**Calculated defect formation energy, outward shift of the neighbours and maximum shift of a host atom of point defects in crystals that contain antimony**

The table below lists the defect formation energy, outward shift of the neighbours and maximum shift of a host atom of 10 point defects in crystals that contain antimony, all calculated with MACE-MPA-0 in MACE.

```
crystal	crystal structure	defect	defect formation energy (eV)	mean outward shift of neighbours (Å)	max. shift of a host atom (Å)
Al3Ga3SbAs5	Cm	Sb-on-Al antisite (site 2 of 3), cell of 24 atoms	1.6	0.18	0.3
GaIn2Sb3	P3m1	In-on-Ga antisite, cell of 24 atoms	0.0	0.12	0.1
ScSb	rock salt	Sc-on-Sb antisite, cell of 32 atoms	5.5	0.11	0.9
AlInSbAs	P3m1	Sb-on-In antisite, cell of 36 atoms	1.2	0.07	0.1
K4AgAuSb2	C2/m	Au-on-Ag antisite, cell of 32 atoms	-0.4	-0.02	0.1
BiSb3Te2Se4	–	Bi-on-Se antisite (site 2 of 4), sheet, cell of 20 atoms	0.7	-0.04	0.1
ScBi2SbTe4Se2	–	Sb-on-Bi antisite (6-fold site), sheet, cell of 20 atoms	0.4	-0.07	0.1
Al4SbAs3	Cm	Al vacancy (site 2 of 4), +1.2% biaxial strain in the (10-10) plane, cell of 31 atoms	3.3	-0.18	0.2
Al5GaSb6	Cm	Sb vacancy (site 6 of 6), cell of 35 atoms	3.1	-0.30	0.7
AlSb	zinc blende	Sb vacancy, cell of 31 atoms	2.9	-0.66	0.7
```

Broadly speaking, the maximum shift of a host atom and the defect formation energy rise together, though there are some exceptions. The Sb vacancy in AlSb and the Al vacancy in Al4SbAs3 are a case where the tendency fails, since the Sb vacancy in AlSb has the larger maximum shift of a host atom (0.7 Å compared with 0.2 Å) but a defect formation energy that is lower (2.9 eV compared with 3.3 eV). The defect formation energy ranges from -0.4 eV for the Au-on-Ag antisite in K4AgAuSb2 up to 5.5 eV for the Sc-on-Sb antisite in ScSb. In these results the defects are neutral, and the energies correspond to atoms being exchanged with the pure elements.